Calculations with PBE in GPAW provided the change in volume per atom, distance to the site's neighbours and maximum gap near the Fermi level of 14 point defects in crystals that contain iodine, which are summarized in the table below.

```
crystal	crystal structure	defect	change in volume (%)	mean distance to neighbours (Å)	max. gap near the Fermi level (eV)
LiI	wurtzite	Cl-doped, cell of 36 atoms	-2.397	2.4621	4.3
CuI	zinc blende	Te-doped, cell of 32 atoms	-0.429	2.5020	1.1
Cu5AgI6	Pm	8.33% Te	-0.641	2.5505	1.0
CsTlICl	P4mm	12.5% Se	0.394	2.6784	2.1
ScSnSe2I	I-4m2	Al-doped, cell of 25 atoms	-3.633	2.7801	0.6
Zr2Fe2AsI	R3m	Pb-doped, cell of 24 atoms	2.592	2.8700	0.4
GaCuI4	I-4	Sn-doped, cell of 30 atoms	2.995	2.9367	1.1
TlI	rock salt	Se-doped, cell of 32 atoms	-3.193	3.1839	1.9
RbNaHI	P4mm	25% Te	-0.786	3.2040	3.0
BaI2	P-62m	8.33% Se	-1.072	3.2515	2.1
SrI2	Pnma	Te-doped, cell of 24 atoms	0.340	3.3148	2.8
RbI	CsCl type	S-doped, cell of 32 atoms	-1.468	3.7631	2.9
CsI3	Pnma	25% Ba	-2.137	3.8205	2.0
CsMnI3	P6_3/mmc	Sr-doped, cell of 30 atoms	0.234	4.0841	1.8
```

Comparing the change in volume per atom with the maximum gap near the Fermi level across the table reveals no consistent pattern. If the table is split into the 3 crystals that contain copper and the remainder, the mean maximum gap near the Fermi level is 1.1 eV in the first group and 2.2 eV in the second. The largest maximum gap near the Fermi level in the table belongs to Cl-doped LiI, at 4.3 eV, and the smallest to Pb-doped Zr2Fe2AsI, at 0.4 eV.